The table below gives the density, elastic constant C13 and elastic constant C33 of 10 crystals that contain cadmium, which I calculated with PET-OMAD-S in UPET 0.3.1.

| crystal | structure | density (g/cm³) | C13 (GPa) | C33 (GPa) |
|---|---|---|---|---|
| CdSnO3 | R-3 | 7.125 | 93.2 | 161.13 |
| CdSn3Se4 | R-3m | 6.433 | 47.4 | 75.16 |
| CdTiO3 | R-3 | 5.899 | 107.1 | 204.64 |
| Cd3SnS4 | P4/mmm | 5.888 | 43.4 | 135.72 |
| Li4In2CdPd | R3m | 5.811 | 25.0 | 102.87 |
| Zn4CdSe4S | R3m | 5.260 | 38.5 | 115.85 |
| Zn3CdSe3S | R3m | 5.237 | 40.2 | 106.78 |
| MgZnCdTe3 | P3m1 | 5.088 | 25.8 | 69.59 |
| Sc2CdSe4 | I-4 | 4.269 | 19.5 | 30.10 |
| Na4MgCd | I422 | 2.062 | 8.5 | 32.14 |

The elastic constant C13 ranges from 8.5 GPa for Na4MgCd to 107.1 GPa for CdTiO3. On the whole, the density rises with the elastic constant C13, though not for every pair. Zn3CdSe3S goes against this. Its elastic constant C13 is higher than that of Li4In2CdPd (40.2 GPa against 25.0 GPa), yet its density is lower (5.237 g/cm³ against 5.811 g/cm³). Whether all of these crystals can be made is not something these calculations show. Some of them exist only on paper.